Below are the defect formation energy and density of states near the Fermi level of 14 point defects in crystals that contain scandium. The calculations used PBEsol as implemented in VASP 6.6.1.

```
crystal	crystal structure	defect	defect formation energy (eV)	DOS within 0.4 eV of the Fermi level (states/eV per atom)
Sc6GaTe2	P-62m	Te-on-Sc antisite (12-fold site), cell of 27 atoms	0.126	0.960
SrScIr4	F-43m	Ir-on-Sc antisite, cell of 24 atoms	4.553	0.898
ScHfSi	P6_3/mmc	Sc vacancy, cell of 35 atoms	1.887	0.839
LaScIr4	F-43m	La vacancy, cell of 23 atoms	3.304	0.805
Sr2Sc2As2C	P-6m2	Sc vacancy (6-fold site), cell of 27 atoms	4.124	0.551
ScRuB	P-62m	B vacancy (9-fold site), cell of 26 atoms	0.864	0.551
ScIrAs	P-62m	Ir interstitial, cell of 28 atoms	3.475	0.444
ScTaGe2Te2	P4mm	Te-on-Ge antisite, cell of 24 atoms	0.796	0.341
ScAs	rock salt	Sc-on-As antisite, cell of 32 atoms	7.522	0.338
ScTaInC	P-6m2	O interstitial, cell of 33 atoms	-3.739	0.331
ScTaC2	R-3m	N interstitial, cell of 29 atoms	2.848	0.214
ScTaB4	Pmmm	B vacancy (site 2 of 2), cell of 23 atoms	3.290	0.214
MgScB4	Pmmm	B interstitial, cell of 25 atoms	3.440	0.200
YSc2N3	P-3m1	H interstitial, cell of 25 atoms	0.492	0.083
```

No clear trend links the defect formation energy to the density of states near the Fermi level across these crystals.

All defects here are neutral, and their energies are for atoms exchanged with the pure elements.